# Point defects in crystals that contain aluminium, computed maximum atomic spin moment and density of states near the Fermi level

The table below lists the maximum atomic spin moment and density of states near the Fermi level of 16 point defects in crystals that contain aluminium, calculated with PBEsol in VASP.

| crystal | crystal structure | defect | max. spin moment of an atom (μB) | DOS within 0.4 eV of the Fermi level (states/eV per atom) |
|---|---|---|---|---|
| Al2Cu | P-3m1 | Mn-doped, cell of 27 atoms | 2.434 | 0.35 |
| Al4Co2CuIr | R-3m | Au-doped, cell of 32 atoms | 0.169 | 0.46 |
| Al2CuO4 | spinel | S-doped, cell of 28 atoms | 0.542 | 0.48 |
| MnAlGe | P4/nmm | 12.5% Sn | 1.856 | 0.55 |
| Al4CoNiPt2 | Amm2 | Co-on-Al antisite (site 1 of 2), +1.5% biaxial strain in the (001) plane, cell of 32 atoms | 1.384 | 0.57 |
| Mn2AlB2 | Cmmm | Mo-doped, cell of 25 atoms | 0.514 | 0.58 |
| MnAl2Ni3 | P4/mmm | Fe-doped, cell of 24 atoms | 3.416 | 0.59 |
| Al6CoNiRu4 | Cmmm | Co-on-Al antisite (14-fold site), cell of 36 atoms | 1.360 | 0.62 |
| Al2Ni3 | P4/mmm | Co-doped, cell of 40 atoms | 0.993 | 0.67 |
| ThCr4Al8 | I4/mmm | 25% Co | 2.237 | 0.70 |
| AlRu | CsCl type | Fe-doped, cell of 32 atoms | 2.136 | 0.72 |
| AlFe3 | Cu3Au type | Fe vacancy, cell of 31 atoms | 2.329 | 0.77 |
| TiAl2Co2 | I4mm | 25% Ge | 0.246 | 0.78 |
| Al2Fe3Cu3 | R-3m | 16.7% Co | 2.420 | 0.80 |
| EuAl2Si2 | P-3m1 | 16.7% Bi | 6.524 | 1.35 |
| CeAl2 | cubic Laves | 25% Zr | 0.702 | 1.53 |

The table does not suggest any clear connection between the maximum atomic spin moment and the density of states near the Fermi level. EuAl2Si2 with 16.7% Bi shows the largest maximum atomic spin moment, 6.524 μB, whereas Au-doped Al4Co2CuIr shows the smallest, 0.169 μB. Of the crystals in the table, 4 contain cobalt. Their mean maximum atomic spin moment is 0.790 μB, while that of the other crystals is 2.175 μB.